Indium vacancies: maximum shift of a host atom and outward shift of the neighbours

Below are 10 indium vacancies. The maximum shift of a host atom and outward shift of the neighbours in the table come from PBEsol calculations run in VASP.

```
crystal,crystal structure,defect,max. shift of a host atom (Å),mean outward shift of neighbours (Å)
GaInSb2,P-4m2,"In vacancy, cell of 31 atoms",0.497,-0.49
AlIn2Sb3,P3m1,"In vacancy (site 1 of 2), cell of 23 atoms",0.513,-0.46
Ga2InSb3,Cm,"In vacancy (site 2 of 2), cell of 23 atoms",0.585,-0.41
AlIn4As4P,Cm,"In vacancy (site 1 of 4), cell of 29 atoms",0.485,-0.39
Ga2In2As3P,P3m1,"In vacancy (next to 4 As), cell of 31 atoms",0.431,-0.39
LiInAg2,Heusler,"In vacancy, cell of 31 atoms",0.221,-0.22
AlGaInN3,P3m1,"In vacancy (site 2 of 2), cell of 35 atoms",0.176,0.03
MgAlInO4,Imma,"In vacancy, cell of 27 atoms",0.123,0.09
NbInO4,P2/c,"In vacancy, cell of 23 atoms",0.250,0.14
Mg2AlIn3O8,R-3m,"In vacancy, cell of 27 atoms",0.169,0.15
```

The outward shift of the neighbours ranges from -0.49 Å for the In vacancy in GaInSb2 up to 0.15 Å for the In vacancy in Mg2AlIn3O8. There is a tendency for the outward shift of the neighbours to be smaller where the maximum shift of a host atom is larger. Compare the In vacancy in Ga2InSb3 with the In vacancy in GaInSb2: at 0.585 Å against 0.497 Å, the maximum shift of a host atom of the In vacancy in Ga2InSb3 is larger, while its outward shift of the neighbours of -0.41 Å is larger than the -0.49 Å of the In vacancy in GaInSb2. The mean outward shift of the neighbours is 0.13 Å among the 3 crystals that contain oxygen and -0.33 Å among the others.